## Data on films with (110) faces: work function and density of states near the Fermi level

This table gives work function and density of states near the Fermi level for 8 films with (110) faces. They were computed in VASP 6.6.1 at the PBE level. Before these calculations, all structures had been relaxed with PBEsol.

```json
[
  {"crystal": "Hf2Au(110)", "crystal structure": "I4/mmm", "film": "6.8 Å", "work function (eV)": 3.9, "DOS within 0.2 eV of the Fermi level (states/eV per atom)": 1.5},
  {"crystal": "Ta2W(110)", "crystal structure": "–", "film": "14 Å, W at the surface", "work function (eV)": 4.7, "DOS within 0.2 eV of the Fermi level (states/eV per atom)": 1.1},
  {"crystal": "Fe2CoPd(110)", "crystal structure": "P4/mmm", "film": "3.8 Å", "work function (eV)": 4.6, "DOS within 0.2 eV of the Fermi level (states/eV per atom)": 0.9},
  {"crystal": "ZrRu(110)", "crystal structure": "CsCl type", "film": "13.7 Å", "work function (eV)": 4.1, "DOS within 0.2 eV of the Fermi level (states/eV per atom)": 0.6},
  {"crystal": "NbO(110)", "crystal structure": "Pm-3m", "film": "9.9 Å", "work function (eV)": 3.2, "DOS within 0.2 eV of the Fermi level (states/eV per atom)": 0.6},
  {"crystal": "TiN(110)", "crystal structure": "rock salt", "film": "7.4 Å", "work function (eV)": 3.0, "DOS within 0.2 eV of the Fermi level (states/eV per atom)": 0.5},
  {"crystal": "WO2(110)", "crystal structure": "P4_2/mnm", "film": "14.0 Å", "work function (eV)": 5.1, "DOS within 0.2 eV of the Fermi level (states/eV per atom)": 0.3},
  {"crystal": "ZnCu2Hg(110)", "crystal structure": "Pmmm", "film": "6.4 Å", "work function (eV)": 4.6, "DOS within 0.2 eV of the Fermi level (states/eV per atom)": 0.3}
]
```

Sorting the crystals by work function reveals no clear pattern in the density of states near the Fermi level.